# Calculated maximum atomic spin moment and distance to the site's neighbours of point defects in crystals that contain selenium

Table 1 lists the maximum atomic spin moment and distance to the site's neighbours of 11 point defects in crystals that contain selenium, calculated at the rVV10 level with the unnamed code.

```
crystal	crystal structure	defect	max. spin moment of an atom (μB)	mean distance to neighbours (Å)
In2SeS	P6_3mc	N-doped, cell of 32 atoms	0.4	2.194
NbMoSe4	Pmma	25% Fe	0.8	2.491
InSe	R3m	Ta-doped, cell of 28 atoms	0.9	2.589
VSe2	CdI2 type	Bi-doped, cell of 27 atoms	1.1	2.948
TiSe2	CdI2 type	V-doped, cell of 27 atoms	1.2	2.557
TaSe2	P6_3/mmc	6.25% V	1.4	2.594
PtSe2	CdI2 type	Re-doped, cell of 27 atoms	1.5	2.565
GaSe	P-6m2	Co-doped, cell of 32 atoms	1.7	2.378
GeSe	Pnma	Co-doped, cell of 32 atoms	2.2	2.382
TaMnTe2Se2	P-6m2	Ni-doped, cell of 24 atoms	2.7	2.654
HgSe	P3_221	Mn-doped, cell of 24 atoms	4.2	2.530
```

Among the crystals listed, the largest maximum atomic spin moment is found for Mn-doped HgSe, at 4.2 μB, while N-doped In2SeS has the smallest, at 0.4 μB. Within this set, the distance to the site's neighbours shows no evident dependence on the maximum atomic spin moment.